Listing of electron affinity and mean nearest-neighbour distance for films with (010) faces

The electron affinity and mean nearest-neighbour distance of 17 films with (010) faces follow, all computed in the unnamed plane-wave code with HSE06.

| crystal | crystal structure | film | electron affinity (eV) | mean nearest-neighbour distance (Å) |
|---|---|---|---|---|
| NiWO4(010) | P2/c | 11.2 Å | 5.5 | 1.83 |
| CuGe2As3(010) | Cc | 11.9 Å | 4.7 | 2.37 |
| CdGeN2(010) | Pna2_1 | 6.9 Å | 4.1 | 1.90 |
| NbGaO4(010) | P2/c | 16.7 Å | 3.9 | 1.89 |
| Ga2In2Te5S(010) | Cm | 8.3 Å | 3.8 | 2.55 |
| TaGaO4(010) | P2/c | 11.2 Å | 3.8 | 1.89 |
| Mg2CdSe3(010) | Cc | 12.7 Å | 3.7 | 2.55 |
| SrAgBiSe3(010) | P2_1/m | 6.3 Å | 3.6 | 2.71 |
| Zn4CdTeSe4(010) | Imm2 | 8.2 Å | 3.6 | 2.47 |
| ZnGaAgSe3(010) | Cm | 4.0 Å | 3.3 | 2.39 |
| Sr2ZnBiP(010) | P2_1/m | 8.9 Å | 3.0 | 2.60 |
| YS2(010) | C2/m | 4.3 Å | 3.0 | 2.42 |
| MgVO3(010) | Cmcm | 10.1 Å | 2.9 | 1.81 |
| SrS3(010) | Aea2 | 4.0 Å | 2.7 | 2.30 |
| Ba2ZnAsN(010) | P2_1/m | 6.2 Å | 2.5 | 2.23 |
| CaO2(010) | C2/c | 3.5 Å | 1.6 | 1.72 |
| BaMgF4(010) | Cmc2_1 | 21.9 Å | 0.8 | 2.08 |

No clear trend links mean nearest-neighbour distance to electron affinity in this table.